Listed here are 9 point defects in crystals that contain silicon together with their change in volume per atom and distance to the site's neighbours, which were obtained from PBEsol calculations in the unnamed code.

```
crystal	crystal structure	defect	change in volume (%)	mean distance to neighbours (Å)
NiSi	Pnma	Sb-doped, cell of 32 atoms	2.7	2.548
SiGe3	P-4m2	Ga-doped, cell of 64 atoms	0.2	2.426
Si3N4	P6_3/m	4.17% Pb	2.5	2.057
Zr2SiGe	Pmn2_1	12.5% Ga	0.4	2.762
Ni4Pt4Si5Ge3	Pm	25% Ga	2.0	2.742
HfSiC2	P6_3mc	25% As, +0.8% biaxial strain in the (0001) plane	12.0	2.402
WSiC2	P3m1	11.1% Fe	-1.1	1.964
SiC	P6_3mc	25% As	18.0	2.338
ZnCu2SiTe4	I-42m	Hg-doped, cell of 32 atoms	1.3	2.794
```

Comparing the change in volume per atom with the distance to the site's neighbours across the table reveals no systematic trend. With 2.794 Å, Hg-doped ZnCu2SiTe4 shows the largest distance to the site's neighbours in the table, while the smallest distance to the site's neighbours, 1.964 Å, belongs to WSiC2 with 11.1% Fe.